## Results for crystals of four elements (elastic constant C13 and effective electron mass)

For this table I ran the unnamed code with r2SCAN+rVV10 on 7 crystals of four elements and took their elastic constant C13 and effective electron mass from the output.

| crystal | structure | C13 (GPa) | electron mass (mₑ) |
|---|---|---|---|
| Ga3InTeSe3 | P3m1 | 10 | 0.132 |
| LaBiTe2O | P4/nmm | 32 | 0.136 |
| AlGaSbAs | R3m | 32 | 0.228 |
| MgZnSn2O6 | R3 | 97 | 0.268 |
| ScAlIn2O6 | P-6m2 | 123 | 0.297 |
| La2MnCdO6 | R-3 | 104 | 1.455 |
| Cs2TiBr3Cl3 | R3m | 8 | 2.474 |

The spread in effective electron mass is set by Cs2TiBr3Cl3, at 2.474 mₑ, and Ga3InTeSe3, at 0.132 mₑ. As far as I can tell, knowing the elastic constant C13 of a crystal in this set tells you little about its effective electron mass.